Let me start with what is in the table: 14 crystals of space group Amm2 and their formation energy and volume per atom, each value from a VASP calculation with r2SCAN.

```
crystal       formation energy (eV/atom)  volume per atom (Å³)
Ni2BC                               0.15                 7.995
AlGaIn2Sb3As                       −0.27                30.316
TiTaAl4                            −0.39                15.773
CdCu2SnTeSe3                       −0.39                25.986
Ga4TeSeS2                          −0.43                23.860
Nb2Ru3MoSi3                        −0.59                14.457
Hf3Nb3B4                           −0.62                13.531
Ta3VS10                            −0.71                27.754
CsK5S6                             −1.12                32.097
TaNb2V3N6                          −1.28                 9.646
Ca2NbBiO6                          −2.61                21.079
KYTi2O6                            −3.33                11.752
Sr3HfTaNbO9                        −3.33                13.399
Y4ZrHfO10                          −3.89                15.537
```

Here the volume per atom doesn't say much about the formation energy, and the two don't line up in any clear way. If we look down the volume per atom column, CsK5S6 has the largest volume per atom, 32.097 Å³, while Ni2BC has the smallest volume per atom, 7.995 Å³. In volume per atom, Hf3Nb3B4 and Sr3HfTaNbO9 are almost level, 13.531 Å³ against 13.399 Å³. In formation energy they are clearly apart, −0.62 eV/atom against −3.33 eV/atom. Some of these crystals exist only on paper, and calculations of this kind cannot tell whether all of them can be made.